Calculated values of work function and density of states near the Fermi level for 10 films that contain carbon follow. Method: r2SCAN+SOC. Program: the unnamed code. Before these calculations, each structure was relaxed with r2SCAN.

```
crystal          crystal structure    film  work function (eV)  DOS within 0.2 eV of the Fermi level (states/eV per atom)
Hf2TiC3(110)                I4/mmm  11.3 Å                 4.2                                                        0.1
NbWSi2C4(11-20)               P3m1   6.3 Å                 4.3                                                        0.2
TaC(110)               zinc blende   5.1 Å                 4.0                                                        0.3
Hf3CN2(001)                   Immm  19.3 Å                 2.7                                                        0.3
NbWCN(11-20)                  P3m1   5.8 Å                 4.4                                                        0.6
Nb2SbC(11-20)             P6_3/mmc   6.6 Å                 4.1                                                        0.6
V3Al2WC2(11-20)               P3m1   5.8 Å                 4.0                                                        0.7
Ti2GaC(11-20)             P6_3/mmc   6.1 Å                 3.1                                                        0.7
Mo2C(10-10)                  P-31m  13.5 Å                 4.4                                                        0.7
PaC2(001)                   I4/mmm   6.1 Å                 4.0                                                        1.3
```

PaC2(001) has the highest density of states near the Fermi level in the table (1.3 states/eV per atom), and Hf2TiC3(110) has the lowest density of states near the Fermi level (0.1 states/eV per atom). In this set, the density of states near the Fermi level is no guide to the work function.